# Calculated lattice parameter a and formation energy of crystals of space group R3m that contain arsenic

We compute the lattice parameter a and formation energy of 9 crystals of space group R3m that contain arsenic with PBEsol+D3, using SIESTA, and collect the results in the table below.

\begin{tabular}{lrr}
\hline
crystal & a (Å) & formation energy (eV/atom) \\
\hline
Al4SbAsP2 & 4.0164 & -0.3746 \\
Al3In2As3P2 & 4.0685 & -0.3481 \\
AlInAsP & 4.0831 & -0.3384 \\
Ga4SbAsP2 & 4.0061 & -0.2553 \\
AlIn6As7 & 4.2625 & -0.2363 \\
GaIn6As7 & 4.2645 & -0.2179 \\
In4SbAsP2 & 4.2983 & -0.1229 \\
AlTlAsP & 4.1285 & -0.1151 \\
In6BAs7 & 4.1892 & -0.0361 \\
\hline
\end{tabular}

Of all entries, In4SbAsP2 shows the largest lattice parameter a, at 4.2983 Å, while Ga4SbAsP2 shows the smallest lattice parameter a, at 4.0061 Å. The lattice parameter a and the formation energy follow a common trend: where the lattice parameter a is larger, the formation energy is usually higher too. One exception is Al3In2As3P2: its lattice parameter a is larger than that of Ga4SbAsP2 (4.0685 Å against 4.0061 Å), yet its formation energy is lower (−0.3481 eV/atom against −0.2553 eV/atom). For the 6 entries that contain indium, the average lattice parameter a comes to 4.1944 Å, while the remaining entries average 4.0503 Å.

Whether all of these crystals can be prepared remains open from such calculations, since some exist only on paper.